Each of the 11 films with (001) faces in the table was calculated with HSE06@PBE using GPAW, and the columns give their ionisation energy, band gap and electron affinity. The geometries entering these calculations come from an earlier relaxation with PBEsol.

| crystal | crystal structure | film | ionisation energy (eV) | band gap (eV) | electron affinity (eV) |
|---|---|---|---|---|---|
| LaNbO4(001) | I4_1/a | 5.7 Å | 7.94 | 6.247 | 1.69 |
| YNbO4(001) | P2/c | 5.3 Å | 8.45 | 6.076 | 2.38 |
| HfO2(001) | P2_1/c | 10.4 Å | 8.33 | 5.559 | 2.77 |
| NaBr(001) | rock salt | 11.9 Å | 7.23 | 5.408 | 1.82 |
| NbAlO4(001) | C2/m | 18.5 Å | 8.14 | 5.278 | 2.86 |
| MgS(001) | – | 10 Å, Mg at the surface | 6.23 | 4.010 | 2.22 |
| MgGeO3(001) | C2/c | 7.6 Å | 7.94 | 3.680 | 4.26 |
| KNa2SbS4(001) | I-42m | 11.7 Å | 6.86 | 3.324 | 3.54 |
| PbS(001) | rock salt | 5.9 Å | 4.70 | 2.113 | 2.59 |
| Si(001) | diamond | 9.5 Å, H-capped | 5.47 | 1.958 | 3.51 |
| ZrS2(001) | P2_1/c | 15.6 Å | 5.92 | 1.927 | 4.00 |

Of the crystals listed, MgGeO3(001) has the largest electron affinity, 4.26 eV, and LaNbO4(001) the smallest, 1.69 eV. If the crystals are compared in pairs, the one with the larger electron affinity mostly has the smaller band gap. The trend does not hold for HfO2(001) and MgS(001). With 2.77 eV, HfO2(001) has the larger electron affinity (against 2.22 eV for MgS(001)), but its band gap is larger: 5.559 eV against 4.010 eV.